The table below lists the surface energy and mean nearest-neighbour distance of 11 films that contain manganese, all calculated with PET-OMat-S in UPET.

```
crystal	crystal structure	film	surface energy (J/m²)	mean nearest-neighbour distance (Å)
MnCrTe2(110)	P4/mmm	5.7 Å	0.250	2.77
MnSb(10-10)	NiAs type	10.6 Å	0.777	2.70
Mn2ZnAl(110)	P4/mmm	7.7 Å	1.673	2.60
LaMnSi2(001)	Cmcm	4.0 Å	1.302	2.55
MnCoPd2(110)	Pmmm	4.4 Å	1.426	2.55
NbMnAs2(10-10)	P-3m1	12.4 Å	0.948	2.52
TaMnSi4(100)	C2/m	15.6 Å	1.351	2.49
MnGaNi2(100)	I4/mmm	7.6 Å	1.789	2.47
MnFe2Co(110)	P4mm	6.0 Å	2.452	2.41
MnFeP2(010)	Pmn2_1	10.4 Å	2.283	2.27
VMnC2(11-20)	P-6m2	5.4 Å	3.038	1.91
```

In general, the surface energy falls as the mean nearest-neighbour distance rises, though not in every case. Mn2ZnAl(110) and NbMnAs2(10-10) run counter to this tendency. Mn2ZnAl(110) has the larger mean nearest-neighbour distance of the two, 2.60 Å against 2.52 Å, but a higher surface energy, 1.673 J/m² against 0.948 J/m². Among the crystals listed, VMnC2(11-20) has the highest surface energy, at 3.038 J/m², while MnCrTe2(110) has the lowest, at 0.250 J/m².